Calculations with HSEsol in VASP 6.6.1 were performed for 11 sheets that contain antimony, and the resulting ionisation energy, band gap and electron affinity are collected in the table below. Relaxation of the crystal structures had been carried out with PBEsol in advance.

| crystal | ionisation energy (eV) | band gap (eV) | electron affinity (eV) |
|---|---|---|---|
| In2SbAsTe3Se3 | 5.8 | 0.9 | 4.958 |
| Bi4Sb2Te9 | 5.5 | 1.2 | 4.351 |
| Sb2TeSe2 | 5.8 | 1.2 | 4.637 |
| In2Sb6Te5Se6S | 5.7 | 0.9 | 4.783 |
| PbSb2Te4 | 5.4 | 1.1 | 4.318 |
| BiSbS3 | 6.4 | 1.2 | 5.161 |
| BSb | 4.8 | 0.6 | 4.199 |
| BiSbSe3 | 6.0 | 1.1 | 4.955 |
| Sb2Se3 | 6.1 | 1.4 | 4.646 |
| Bi4Sb2S9 | 6.4 | 1.2 | 5.178 |
| Sb2Te2Se | 5.2 | 0.9 | 4.303 |

A larger electron affinity tends to go with a higher ionisation energy in this table. This does not hold for In2SbAsTe3Se3 and Sb2Se3. The electron affinity of In2SbAsTe3Se3 is larger (4.958 eV against 4.646 eV), but its ionisation energy is lower (5.8 eV against 6.1 eV).